Each row is one of 17 sheets that contain sulfur, and the columns give its minimum direct gap and electron affinity as calculated with HSE03 using VASP. The structures used here come from an earlier relaxation with PBE+D3(BJ), a different method.

```
crystal	form	minimum direct gap (eV)	electron affinity (eV)
GeSnSe2S2	3 layers	0.84	5.5
TiS2	single layer	0.96	5.6
GeSeS	2 layers	1.00	5.9
Bi2S3	2 layers	1.15	5.2
Hf2TiS6	2 layers	1.17	5.4
PtS2	4 layers	1.46	4.9
Hf2TiSnS8	single layer	1.56	5.5
ZrSnS4	2 layers	1.58	6.2
Sb2S3	single layer	1.78	4.7
GaInSeS	2 layers	1.90	4.4
InS	turned 180°, S over a hollow	2.07	4.4
HfSeS	4 layers	2.13	5.0
MoS2	turned 180°, S over Mo	2.17	4.1
WS2	single layer	2.26	3.7
SnS2	single layer	2.49	5.0
Al2SeS	single layer	3.31	3.8
GaS	single layer	3.49	3.6
```

There is a clear tendency in the table. Crystals whose minimum direct gap is larger usually have an electron affinity that is smaller. An exception is ZrSnS4: its minimum direct gap is larger than that of Bi2S3 (1.58 eV against 1.15 eV), yet its electron affinity is larger (6.2 eV against 5.2 eV). SnS2 is another exception: its minimum direct gap is larger than that of GaInSeS (2.49 eV against 1.90 eV), yet its electron affinity is larger (5.0 eV against 4.4 eV). Among these crystals, GaS has the smallest electron affinity (3.6 eV) and ZrSnS4 the largest (6.2 eV).